Formation energy and net spin moment per atom: results for crystals of space group P4/mmm

For 11 crystals of space group P4/mmm, we calculated formation energy and net spin moment per atom with PBE in VASP 6.6.1. The results are in the table.

```json
[
  {"crystal": "TaAl2Ni9", "formation energy (eV/atom)": -0.44, "net moment per atom (μB)": 0.03},
  {"crystal": "Cr4InAg5", "formation energy (eV/atom)": 0.39, "net moment per atom (μB)": 0.00},
  {"crystal": "Y5Co15C4", "formation energy (eV/atom)": -0.12, "net moment per atom (μB)": 0.15},
  {"crystal": "Lu5Fe15C4", "formation energy (eV/atom)": -0.06, "net moment per atom (μB)": 0.78},
  {"crystal": "LiCoO2", "formation energy (eV/atom)": -1.28, "net moment per atom (μB)": 0.58},
  {"crystal": "LiLaRu2O6", "formation energy (eV/atom)": -1.65, "net moment per atom (μB)": 0.13},
  {"crystal": "Al3Fe2Ru2C2", "formation energy (eV/atom)": -0.06, "net moment per atom (μB)": 0.13},
  {"crystal": "Mg2TiMnO6", "formation energy (eV/atom)": -2.12, "net moment per atom (μB)": 0.31},
  {"crystal": "Sc4Mn3Ga16", "formation energy (eV/atom)": -0.36, "net moment per atom (μB)": 0.25},
  {"crystal": "Co21AuPd6", "formation energy (eV/atom)": 0.08, "net moment per atom (μB)": 1.40},
  {"crystal": "AlCo4Si4", "formation energy (eV/atom)": -0.24, "net moment per atom (μB)": 0.03}
]
```

Across the table, the formation energy ranges from -2.12 eV/atom for Mg2TiMnO6 to 0.39 eV/atom for Cr4InAg5. In this set, the formation energy does not follow the net spin moment per atom in any clear way. The 3 crystals that contain oxygen have a mean formation energy of -1.68 eV/atom. For the others, the mean is -0.10 eV/atom.